For 9 crystals that contain sodium, the table gives the mean nearest-neighbour distance, elastic constant C11, elastic constant C12 and Young's modulus that PBEsol calculations in VASP 6.6.1 yield.

| crystal | mean nearest-neighbour distance (Å) | C11 (GPa) | C12 (GPa) | Young's modulus (GPa) |
|---|---|---|---|---|
| NaPbSb (P4/nmm) | 3.16 | 24 | 19.5 | 6.7 |
| KNa2Bi (Heusler) | 3.39 | 29 | 12.9 | 29.8 |
| Na3AsSe4 (P-42_1c) | 2.58 | 40 | 14.9 | 22.9 |
| Na3AsS4 (P-42_1c) | 2.44 | 49 | 12.5 | 22.1 |
| Na2AgN (P4/mmm) | 2.21 | 63 | 4.9 | 44.8 |
| Na2Ag2TeSe (P4mm) | 2.88 | 67 | 14.4 | 40.2 |
| NaCuSe (P4/nmm) | 2.66 | 95 | 16.7 | 58.1 |
| NaTi2BiO6 (Fm-3m) | 2.09 | 343 | 116.8 | 246.9 |
| NaLaTi2O6 (P4/mmm) | 2.08 | 348 | 91.7 | 253.9 |

The mean nearest-neighbour distance and the elastic constant C11 tend to move in opposite directions: a larger mean nearest-neighbour distance usually comes with a lower elastic constant C11. The tendency does not hold for Na2Ag2TeSe and Na3AsSe4. Although Na2Ag2TeSe has a larger mean nearest-neighbour distance (2.88 Å against 2.58 Å), its elastic constant C11 is higher than that of Na3AsSe4 (67 GPa against 40 GPa).